What follows is a table of minimum direct gaps for 14 crystals that contain magnesium, computed with VASP 6.6.1 at the evGW0@r2SCAN level. The geometries come from an earlier relaxation with r2SCAN and were kept as they were for the present calculations. The column with the mean atomic mass is taken from the formula of each crystal rather than from the calculations.

| crystal | structure | minimum direct gap (eV) | mean atomic mass (u) |
|---|---|---|---|
| MgSnPbTe3 | P3m1 | 1.0 | 122.17 |
| MgSnPbSe3 | P3m1 | 0.7 | 97.85 |
| MgCd2Se3 | P3m1 | 2.1 | 81.01 |
| MgGa2Se4 | I-42m | 2.7 | 68.52 |
| Rb2Mg2SbP | P4mm | 2.2 | 62.05 |
| MgAg2SnS4 | Ama2 | 1.4 | 60.87 |
| MgHfN2 | P3m1 | 4.7 | 57.70 |
| MgSe | P4_2/mnm | 4.5 | 51.64 |
| K2Mg2SbP | P4mm | 2.3 | 46.59 |
| Na2Mg2SbP | P4mm | 1.9 | 41.22 |
| MgZrN2 | P3m1 | 4.3 | 35.89 |
| Ca2MgS3 | P-3m1 | 5.6 | 33.44 |
| MgS | P4_2/mnm | 5.5 | 28.18 |
| MgTiO3 | R3c | 6.3 | 24.03 |

Across the table, crystals with a larger minimum direct gap tend to have a lower mean atomic mass, although the trend is not strict. One departure from this trend is MgGa2Se4: its minimum direct gap of 2.7 eV is larger than that of Na2Mg2SbP (1.9 eV), yet its mean atomic mass, 68.52 u, is higher than the 41.22 u of Na2Mg2SbP. Among the crystals listed, the largest minimum direct gap belongs to MgTiO3 (6.3 eV) and the smallest minimum direct gap to MgSnPbSe3 (0.7 eV).